## Calculated values for crystals of space group P3m1 that contain germanium, formation energy and elastic constant C33

For 13 crystals of space group P3m1 that contain germanium we calculated the formation energy and elastic constant C33 with SevenNet-0, using SevenNet. The results are collected in the table below. The mean atomic mass follows from the formula, so it does not depend on the method used.

| crystal | formation energy (eV/atom) | C33 (GPa) | mean atomic mass (u) |
|---|---|---|---|
| Si5Ge2PbC4 | 0.37 | 62.65 | 45.08 |
| Ge2Sn4Te5Se | −0.26 | 36.18 | 111.42 |
| Ge11Sn | 0.02 | 74.72 | 76.47 |
| Zn4SiGeO8 | −1.71 | 282.87 | 35.02 |
| Co3Pt2Si3Ge2 | −0.08 | 195.02 | 79.65 |
| Ge11C | 0.22 | 110.22 | 67.58 |
| Mg4GeSnO8 | −2.21 | 287.26 | 29.75 |
| NiPtGe3 | −0.24 | 128.37 | 94.33 |
| Zn3GeO4 | −1.29 | 160.39 | 41.60 |
| Mg4HfGeO8 | −2.57 | 270.13 | 34.02 |
| Si4GeSnC4 | 0.22 | 261.70 | 35.17 |
| Ge7Pb | 0.08 | 61.93 | 89.45 |
| Si7Ge3Sn2 | 0.07 | 121.58 | 54.33 |

The highest elastic constant C33 in the table belongs to Mg4GeSnO8, and the lowest elastic constant C33 belongs to Ge2Sn4Te5Se. The table shows an inverse tendency between elastic constant C33 and mean atomic mass. A higher elastic constant C33 mostly comes with a lower mean atomic mass. Co3Pt2Si3Ge2 and Si5Ge2PbC4 go against this tendency. The elastic constant C33 of Co3Pt2Si3Ge2 (195.02 GPa) is higher than that of Si5Ge2PbC4 (62.65 GPa), yet its mean atomic mass (79.65 u) is higher than the mean atomic mass of Si5Ge2PbC4 (45.08 u). Si5Ge2PbC4 and Ge7Pb are close in elastic constant C33, at 62.65 GPa and 61.93 GPa, while their mean atomic mass differs noticeably: 45.08 u for Si5Ge2PbC4, 89.45 u for Ge7Pb. Averaged over the 4 crystals that contain oxygen, the elastic constant C33 is 250.16 GPa, compared with 116.93 GPa for the remaining crystals.